Comparing maximum atomic spin moment and formation energy across crystals of space group P422

I calculated the maximum atomic spin moment and formation energy of 6 crystals of space group P422 with PBEsol. The program used was GPAW. The results are collected in the table. The mean atomic mass column was not calculated. It comes from the formula of each crystal.

| crystal | mean atomic mass (u) | max. spin moment of an atom (μB) | formation energy (eV/atom) |
|---|---|---|---|
| HfTi2VO8 | 37.8 | 1.014 | -2.89 |
| HfTi2NbO8 | 41.3 | 0.548 | -3.03 |
| ZrHfV2O8 | 41.6 | 0.936 | -2.89 |
| In8Co2AgAu | 111.8 | 0.211 | -0.02 |
| ZrVTe8 | 116.3 | 0.602 | -0.40 |
| CoCuW8Si2 | 137.4 | 0.187 | -0.05 |

Crystals with a larger maximum atomic spin moment tend to have a lower mean atomic mass. This is a general trend and not a strict rule. Comparing ZrHfV2O8 and HfTi2NbO8 shows an exception. The maximum atomic spin moment is larger for ZrHfV2O8 (0.936 μB) than for HfTi2NbO8 (0.548 μB). The mean atomic mass, however, is higher for ZrHfV2O8 (41.6 u) than for HfTi2NbO8 (41.3 u).

The largest maximum atomic spin moment in the table belongs to HfTi2VO8 (1.014 μB). The smallest maximum atomic spin moment belongs to CoCuW8Si2 (0.187 μB). I split the table into two groups. The 3 crystals that contain vanadium have a mean maximum atomic spin moment of 0.851 μB. For the rest, the mean is 0.315 μB.